Here we look at 15 crystals of two elements. Their mean nearest-neighbour distance and density were calculated with rSCAN, using GPAW 26.7.0, and are collected in the table. Keep in mind that the mean atomic mass needs no calculation of this kind, since the formula alone fixes it.

```
crystal             mean atomic mass (u)  mean nearest-neighbour distance (Å)  density (g/cm³)
NiO (zinc blende)                   37.3                               1.9231              5.7
ReC2 (P6_3/mmc)                     70.1                               2.1087             12.1
GeC (rock salt)                     42.3                               2.1639              6.9
ZrN (rock salt)                     52.6                               2.2865              7.3
Si3Ge (P-4m2)                       39.2                               2.3713              3.1
CoSi (CsCl type)                    43.5                               2.4007              6.8
RuSi2 (fluorite)                    52.4                               2.4440              5.8
Al2Ni (P-3m1)                       37.6                               2.4560              4.6
Li3P (Fm-3m)                        12.9                               2.5748              1.6
VZn3 (Cu3Au type)                   61.8                               2.6701              7.6
VPd3 (Cu3Au type)                   92.6                               2.7444             10.5
GaBi (zinc blende)                 139.4                               2.7489              7.2
TiSb (NiAs type)                    84.8                               2.8004              6.4
MgAg (CsCl type)                    66.1                               2.8642              6.1
ScAl (Fd-3m)                        36.0                               2.9264              3.1
```

If we order the crystals by mean atomic mass, the density mostly increases along the list as well. A case that runs against it is TiSb, whose mean atomic mass of 84.8 u exceeds the 52.6 u of ZrN, while its density of 6.4 g/cm³ is lower than the value for ZrN, 7.3 g/cm³. Although the atoms of TiSb are heavier, it is the less dense of the two. The reason is that they take up more room: 21.9 Å³ per atom against 12.0 Å³ for ZrN.